Below are the calculated distance to the site's neighbours and change in volume per atom of 13 point defects in crystals that contain cadmium. All values come from PBEsol calculations in GPAW 26.7.0.

```json
[
  {"crystal": "CdSe2", "crystal structure": "Pa-3", "defect": "I-doped, cell of 24 atoms", "mean distance to neighbours (Å)": 2.923, "change in volume (%)": 2.24},
  {"crystal": "HgCdTe2", "crystal structure": "R3m", "defect": "14.3% In", "mean distance to neighbours (Å)": 2.838, "change in volume (%)": 1.07},
  {"crystal": "CdAs2", "crystal structure": "I4_122", "defect": "25% Bi", "mean distance to neighbours (Å)": 2.862, "change in volume (%)": 6.51},
  {"crystal": "Li2ZnCdP2", "crystal structure": "R3m", "defect": "Al-doped, +2% biaxial strain in the (0001) plane, cell of 24 atoms", "mean distance to neighbours (Å)": 2.483, "change in volume (%)": 0.12},
  {"crystal": "CdZnS2", "crystal structure": "P3m1", "defect": "16.7% As", "mean distance to neighbours (Å)": 2.472, "change in volume (%)": 2.04},
  {"crystal": "ZnCd3Se4", "crystal structure": "P3m1", "defect": "In-doped, cell of 32 atoms", "mean distance to neighbours (Å)": 2.646, "change in volume (%)": 1.16},
  {"crystal": "ZnCd2Te2S", "crystal structure": "P3m1", "defect": "Ga-doped, cell of 24 atoms", "mean distance to neighbours (Å)": 2.703, "change in volume (%)": 1.61},
  {"crystal": "ZnCdO2", "crystal structure": "P3m1", "defect": "Ni-doped, cell of 36 atoms", "mean distance to neighbours (Å)": 1.948, "change in volume (%)": -0.26},
  {"crystal": "CdCuSe2", "crystal structure": "R3m", "defect": "12.5% Cl", "mean distance to neighbours (Å)": 2.579, "change in volume (%)": 1.21},
  {"crystal": "Cd2SeS", "crystal structure": "R3m", "defect": "14.3% Sb", "mean distance to neighbours (Å)": 2.718, "change in volume (%)": 1.25},
  {"crystal": "CdAs2O6", "crystal structure": "P-31m", "defect": "Si-doped, cell of 27 atoms", "mean distance to neighbours (Å)": 1.795, "change in volume (%)": -1.59},
  {"crystal": "CdCO3", "crystal structure": "R-3c", "defect": "12.5% B", "mean distance to neighbours (Å)": 1.372, "change in volume (%)": 0.11},
  {"crystal": "Cd3TeSe2", "crystal structure": "P6_3mc", "defect": "Ag-doped, cell of 36 atoms", "mean distance to neighbours (Å)": 2.613, "change in volume (%)": -0.76}
]
```

As a tendency, the change in volume per atom is larger for the crystals with a larger distance to the site's neighbours. The tendency fails for HgCdTe2 with 14.3% In and CdZnS2 with 16.7% As. Although HgCdTe2 with 14.3% In has the larger distance to the site's neighbours, 2.838 Å against 2.472 Å, its change in volume per atom of 1.07 % is smaller than the 2.04 % of CdZnS2 with 16.7% As.